# Table of formation energy and mean nearest-neighbour distance: crystals that contain calcium

The table lists 12 crystals that contain calcium with their formation energy and mean nearest-neighbour distance, all calculated with PBEsol in VASP.

```
crystal,structure,formation energy (eV/atom),mean nearest-neighbour distance (Å)
Ca4SnAs,I4mm,-0.7350,3.08
CaSnO3,I4/mcm,-2.3071,2.13
NaCa6LiN2,P-6m2,-0.4876,2.64
BaCaSn2O6,Amm2,-2.2755,2.15
Ba2CaB2O6,C2/m,-2.9315,1.72
Ca3Te2Se,P-6m2,-1.6945,3.07
CaZn3SeS3,P3m1,-0.9774,2.37
CaAg2Pt3,Cmmm,-0.3137,2.72
CaV2O6,C2/m,-2.6794,1.78
CaBi3,Cu3Au type,-0.4306,3.48
CaW6O18,P6/mmm,-2.2865,1.93
CaLaSn5Pb,Pmmm,-0.5361,3.32
```

Of the crystals in the table, CaBi3 has the largest mean nearest-neighbour distance, 3.48 Å, and Ba2CaB2O6 the smallest, 1.72 Å. As a tendency, the crystals with the higher formation energies are also those with the larger mean nearest-neighbour distances, with some exceptions. One case against the tendency: CaAg2Pt3 has a formation energy of −0.3137 eV/atom and CaLaSn5Pb one of −0.5361 eV/atom, but the mean nearest-neighbour distance of CaAg2Pt3 (2.72 Å) is smaller than that of CaLaSn5Pb (3.32 Å).